The following table summarizes calculated mean nearest-neighbour distance, formation energy, density and net spin moment per atom for 6 crystals of space group Cm. The calculations employed rev-vdW-DF2 as implemented in VASP 6.6.1. Calculations of this kind do not establish whether all of these crystals can be synthesised, and some of them exist only as hypothetical structures.

| crystal | mean nearest-neighbour distance (Å) | formation energy (eV/atom) | density (g/cm³) | net moment per atom (μB) |
|---|---|---|---|---|
| Co2NiBrCl5 | 2.407 | −0.674 | 3.9 | 0.89 |
| CoNi2BrCl5 | 2.402 | −0.699 | 3.9 | 0.78 |
| BaMnAsCl | 2.655 | −1.063 | 4.4 | 0.00 |
| CuSn7O8 | 2.155 | −1.187 | 5.9 | 0.06 |
| CuGeO2 | 1.942 | −0.869 | 6.0 | 0.10 |
| CuGeSn2O4 | 2.025 | −1.029 | 6.1 | 0.05 |

Crystals with a higher formation energy tend to have a larger net spin moment per atom. A counterexample is given by BaMnAsCl and CuSn7O8. With a formation energy of −1.063 eV/atom, BaMnAsCl exceeds CuSn7O8 (−1.187 eV/atom) in this respect, but its net spin moment per atom, 0.00 μB, is smaller than the 0.06 μB found for CuSn7O8.